**Crystals of four elements: maximum atomic spin moment, mean nearest-neighbour distance and formation energy**

Using GPAW with PBEsol, maximum atomic spin moment, mean nearest-neighbour distance and formation energy were computed for 11 crystals of four elements, and these values make up the table below.

| crystal | max. spin moment of an atom (μB) | mean nearest-neighbour distance (Å) | formation energy (eV/atom) |
|---|---|---|---|
| Al7Co3Ni2Pt2 (P2/m) | 0.56 | 2.486 | −0.70 |
| MnBeSeS (Pmm2) | 4.13 | 2.232 | −0.55 |
| Na4VSiF12 (R-3m) | 0.94 | 1.973 | −2.89 |
| AlCoCuIr (P3m1) | 1.04 | 2.498 | −0.07 |
| MnFeCo3Ni3 (R-3m) | 2.71 | 2.463 | −0.01 |
| Sr2HfMnO6 (I4/m) | 2.63 | 2.059 | −2.88 |
| ZrTiTa2O8 (Pmm2) | 0.63 | 2.018 | −2.86 |
| MnZn3Te3Se (Amm2) | 4.12 | 2.542 | −0.33 |
| MnCo4W3P4 (Pm) | 2.43 | 2.252 | −0.56 |
| MnFeCoPt (Pmm2) | 2.61 | 2.457 | −0.09 |
| FeTeO4F (C2/c) | 4.01 | 1.871 | −1.09 |

Formation energy and mean nearest-neighbour distance tend to move together here, a higher formation energy mostly coming with a larger mean nearest-neighbour distance. Compare MnFeCo3Ni3 with MnZn3Te3Se. With −0.01 eV/atom against −0.33 eV/atom, MnFeCo3Ni3 has the higher formation energy, and still its mean nearest-neighbour distance is smaller: 2.463 Å against 2.542 Å.